Listed are 6 crystals of space group R-3m that contain bromine with their density and lattice parameter a, as calculated with LDA in CP2K. The mean atomic mass is derived from the formula rather than computed.

| crystal | density (g/cm³) | a (Å) | mean atomic mass (u) |
|---|---|---|---|
| Na5BrCl4 | 2.600 | 3.933 | 33.67 |
| Mg2AsBr | 3.811 | 3.982 | 50.86 |
| CdBr2 | 5.489 | 3.947 | 90.74 |
| Ca2BrN | 3.746 | 3.638 | 43.52 |
| BrN2O | 3.799 | 2.930 | 30.98 |
| La2GeBr2 | 5.369 | 4.333 | 102.05 |

The lattice parameter a is largest for La2GeBr2, at 4.333 Å, and smallest for BrN2O, at 2.930 Å. Where the lattice parameter a is larger, the mean atomic mass is mostly higher as well.

One exception is Na5BrCl4 compared with Ca2BrN: its lattice parameter a is larger (3.933 Å against 3.638 Å), but its mean atomic mass is lower (33.67 u against 43.52 u). With almost equal lattice parameter a, 3.982 Å for Mg2AsBr and 3.947 Å for CdBr2, the two differ clearly in mean atomic mass: 50.86 u against 90.74 u.